Table of outward shift of the neighbours, maximum shift of a host atom and defect formation energy for point defects in crystals that contain silicon

This table holds outward shift of the neighbours, maximum shift of a host atom and defect formation energy for 8 point defects in crystals that contain silicon. The values come from r2SCAN+D3(BJ) calculations in the unnamed code.

| crystal | crystal structure | defect | mean outward shift of neighbours (Å) | max. shift of a host atom (Å) | defect formation energy (eV) |
|---|---|---|---|---|---|
| Si3Ge7C4 | R3m | Ge vacancy (site 3 of 7), cell of 41 atoms | 0.352 | 0.449 | 2.40 |
| Si3SnC4 | P-43m | Si-on-C antisite, cell of 64 atoms | 0.250 | 0.263 | 3.34 |
| SiGe2SnSe4S4 | Pm | S vacancy (next to 1 Ge and 2 Si), cell of 23 atoms | 0.117 | 0.473 | 1.35 |
| Si2GeN4 | Imma | Ge vacancy, cell of 55 atoms | 0.062 | 0.133 | 7.05 |
| SiGe3Sn2N8 | R3m | Sn vacancy (6-fold site), cell of 27 atoms | 0.017 | 0.094 | 6.94 |
| W3MoSi8 | P2/m | W vacancy (site 2 of 2), cell of 23 atoms | −0.058 | 0.081 | 3.65 |
| Mg2SiO4 | spinel | O vacancy, cell of 55 atoms | −0.098 | 0.098 | 6.98 |
| SrAuSi3 | I4mm | Si vacancy (5-fold site), +0.75% biaxial strain in the (001) plane, cell of 24 atoms | −0.259 | 0.403 | 1.51 |

The maximum shift of a host atom tends to be smaller where the defect formation energy is higher. One exception: the Ge vacancy in Si2GeN4 has a higher defect formation energy than the W vacancy in W3MoSi8 (7.05 eV against 3.65 eV), while its maximum shift of a host atom is larger (0.133 Å against 0.081 Å).

Only neutral defects are considered, and atoms are exchanged with the pure elements in computing their energies.